Maximum zone-centre phonon frequency without LO shift, minimum optical phonon frequency and lattice parameter a of crystals of space group Pm-3m that contain nitrogen

The values of maximum zone-centre phonon frequency without LO shift, minimum optical phonon frequency and lattice parameter a below were calculated, not measured. They cover 12 crystals of space group Pm-3m that contain nitrogen and were obtained with PET-OMat-S in UPET.

```
crystal  max. phonon at Γ, no LO shift (cm⁻¹)  min. optical phonon at Γ (cm⁻¹)  a (Å)
Hf3SiN4                                   510                          -421.13  4.518
NbSi3N4                                   482                          -372.92  4.337
MnIr3N                                    262                          -177.03  4.086
Mg3NCl3                                   337                          -162.62  4.929
ZnBi3N                                     71                          -140.94  4.950
Ba3AsN                                    116                          -130.63  5.487
Al3RhN                                    583                            78.63  3.952
Ca3BiN                                    286                            98.58  4.919
Mn4N                                      613                            99.12  3.747
Co3PbN                                    470                           128.70  3.935
Mg3ZnN                                    488                           145.05  4.284
YSc3N                                     268                           155.17  4.652
```

The maximum zone-centre phonon frequency without LO shift and the lattice parameter a tend to move in opposite directions. One exception involves Hf3SiN4 and MnIr3N. Of the two, Hf3SiN4 has the higher maximum zone-centre phonon frequency without LO shift, 510 cm⁻¹ to 262 cm⁻¹. Its lattice parameter a, at 4.518 Å, is larger than the 4.086 Å of MnIr3N. Of all entries, Ba3AsN has the largest lattice parameter a (5.487 Å). Mn4N has the smallest (3.747 Å). The table lists imaginary phonon frequencies as negative numbers. Any such value means this form of the structure is not stable.